The table lists the calculated defect formation energy and density of states near the Fermi level of 15 point defects in crystals that contain copper. All values were obtained with PBEsol in VASP.

| crystal | crystal structure | defect | defect formation energy (eV) | DOS within 0.4 eV of the Fermi level (states/eV per atom) |
|---|---|---|---|---|
| ScCu2N2Cl | P-6m2 | Cl-on-N antisite, cell of 24 atoms | -1.77 | 0.676 |
| CuO | P4_2/mmc | O vacancy, +1.5% biaxial strain in the (001) plane, cell of 31 atoms | 0.91 | 0.568 |
| Cu7Ir | P4/mmm | Cu vacancy (site 1 of 4), cell of 31 atoms | 1.50 | 0.537 |
| La2CoCuO6 | R-3 | La-on-Co antisite, cell of 40 atoms | -1.33 | 0.514 |
| TiAl2Cu | P4/mmm | Al-on-Ti antisite, cell of 32 atoms | 0.40 | 0.432 |
| Al6Cu2Ru | P-3m1 | Al-on-Cu antisite, cell of 36 atoms | 0.80 | 0.349 |
| SrCu2As2 | I4/mmm | N interstitial, cell of 26 atoms | 2.28 | 0.346 |
| Al2CuRu | Amm2 | Ru vacancy (next to 8 Al, 1 Cu and 5 Ru), cell of 23 atoms | 1.81 | 0.327 |
| Al2Cu | I4/mcm | N interstitial, cell of 25 atoms | -1.23 | 0.316 |
| AlCu | R-3m | Al-on-Cu antisite, cell of 32 atoms | 0.09 | 0.313 |
| ZnCu7 | P2/m | Cu vacancy (site 4 of 5), cell of 31 atoms | 1.11 | 0.308 |
| Al6CoNiCu2 | P3m1 | Al vacancy (next to 3 Cu and 3 Ni), cell of 29 atoms | 2.33 | 0.305 |
| Al4CoCu2Ir | Cmm2 | Al vacancy (site 2 of 3), cell of 31 atoms | 2.73 | 0.267 |
| CuBiTeO | P4/nmm | Cu-on-Te antisite, cell of 32 atoms | 2.43 | 0.220 |
| Ba2LaTlCu2O7 | Pmm2 | O vacancy (site 4 of 4), cell of 25 atoms | 2.36 | 0.209 |

Of the crystals listed, the Al vacancy in Al4CoCu2Ir has the highest defect formation energy (2.73 eV) and the Cl-on-N antisite in ScCu2N2Cl the lowest defect formation energy (-1.77 eV). Where the defect formation energy is higher, the density of states near the Fermi level is mostly lower.

An exception to this trend is the Cu vacancy in Cu7Ir: its defect formation energy is higher than that of the N interstitial in Al2Cu (1.50 eV vs -1.23 eV), yet its density of states near the Fermi level is higher (0.537 states/eV per atom vs 0.316 states/eV per atom). The tendency is also not followed by the O vacancy in CuO and the Al-on-Cu antisite in AlCu. A higher defect formation energy is computed for the O vacancy in CuO (0.91 eV) than for the Al-on-Cu antisite in AlCu (0.09 eV), whereas the density of states near the Fermi level of the O vacancy in CuO, 0.568 states/eV per atom, is higher than that of the Al-on-Cu antisite in AlCu, 0.313 states/eV per atom. Only neutral defects were considered, with energies referenced to the pure elements as the source and sink of atoms.